### Crystals that contain aluminium: mean nearest-neighbour distance and minimum direct gap

For 9 crystals that contain aluminium we calculated the mean nearest-neighbour distance and minimum direct gap with WC in GPAW, and the table collects those values. You get the mean atomic mass straight from the formula, so it isn't a calculated result.

```
crystal      structure  mean nearest-neighbour distance (Å)  minimum direct gap (eV)  mean atomic mass (u)
AlIn2Sb3          P3m1                                 2.73                      0.1                103.65
Al2GaSb3          P3m1                                 2.66                      0.5                 81.49
AlIn3P4          P-4m2                                 2.48                      1.1                 61.92
GaAlAs2          P-4m2                                 2.46                      1.0                 61.64
Al3GaAs3P           Cm                                 2.42                      1.5                 50.80
AlGaS3             R32                                 2.39                      1.6                 38.58
AlP        zinc blende                                 2.37                      3.1                 28.98
AlCu2BSe4          I-4                                 2.20                      1.3                 60.10
AlGaO3             R32                                 1.91                      4.0                 28.94
```

There's a tendency here in the other direction. Where the minimum direct gap is larger, the mean atomic mass is usually lower. Against the trend, AlIn3P4 has a larger minimum direct gap than GaAlAs2, 1.1 eV against 1.0 eV, and a mean atomic mass that is higher, 61.92 u against 61.64 u. Among these crystals, AlGaO3 has the largest minimum direct gap, 4.0 eV, while AlIn2Sb3 has the smallest, 0.1 eV.